## Crystals of space group R3m: maximum atomic spin moments

We calculated the maximum atomic spin moments of 18 crystals of space group R3m with LDA, using SIESTA 5.4.2, and collected the results in the table below. All structures had been relaxed with PBEsol before these calculations. Unlike the other columns, the mean atomic mass needs no calculation. The formula gives it.

| crystal | max. spin moment of an atom (μB) | mean atomic mass (u) |
|---|---|---|
| TiTa2NbCo8 | 0.0 | 81.18 |
| MnFeNiPt | 3.0 | 91.14 |
| CoRu3Mo3 | 0.6 | 92.86 |
| HfFeNO | 2.9 | 66.09 |
| TiNbAl2Co8 | 0.7 | 55.52 |
| Fe2Co2Ni | 2.3 | 57.65 |
| Mn2NiAuSb2 | 4.0 | 101.51 |
| Co3PtRh | 1.7 | 94.96 |
| CrAgS2 | 2.9 | 56.00 |
| CrCuS2 | 2.8 | 44.92 |
| TiNbCo8W2 | 0.0 | 81.66 |
| Sc2CuO4 | 0.0 | 31.06 |
| KTiSe2 | 0.7 | 61.23 |
| Al3CoCu3 | 0.4 | 47.22 |
| LiFe6Si2Ge2 | 1.6 | 49.40 |
| ZrCrCN | 2.0 | 42.31 |
| CoNi2Cu2 | 1.5 | 60.68 |
| Li3Ti2Ir3B | 0.0 | 78.22 |

MnFeNiPt and CoRu3Mo3 are almost level in mean atomic mass, at 91.14 u and 92.86 u. In maximum atomic spin moment they are well apart, at 3.0 μB and 0.6 μB. In this set, the mean atomic mass and the maximum atomic spin moment seem to vary independently of each other. The 5 crystals that contain titanium have a mean maximum atomic spin moment of 0.3 μB, the rest one of 2.0 μB.